# Calculated mean nearest-neighbour distance and surface energy of films with (110) faces

Table 1 lists the mean nearest-neighbour distance and surface energy of 10 films with (110) faces, calculated at the PET-OMAD-S level with UPET 0.3.1.

```
crystal       crystal structure    film  mean nearest-neighbour distance (Å)  surface energy (J/m²)
ScN(110)              rock salt   9.5 Å                               2.1060                  2.840
MgZnO2(110)              P4/mmm   8.5 Å                               2.1074                  0.813
Al2Cu(110)         antifluorite   4.1 Å                               2.4524                  1.380
TiMoSi4(110)               F222   8.2 Å                               2.4586                  2.517
LiPd2Ge(110)            Heusler   6.4 Å                               2.5141                  0.906
TiOs(110)             CsCl type  13.0 Å                               2.6070                  2.904
ZrHfSi2(110)             P4/mmm   8.0 Å                               2.6144                  1.236
AlSb(110)           zinc blende   4.4 Å                               2.6189                  0.548
Mo(110)                     bcc  11.1 Å                               2.6495                  2.996
RbBr(110)             CsCl type  14.4 Å                               3.4938                  0.160
```

For these crystals, knowing the surface energy gives little indication of the mean nearest-neighbour distance. At 3.4938 Å, the mean nearest-neighbour distance of RbBr(110) is the largest in the table. That of ScN(110), 2.1060 Å, is the smallest.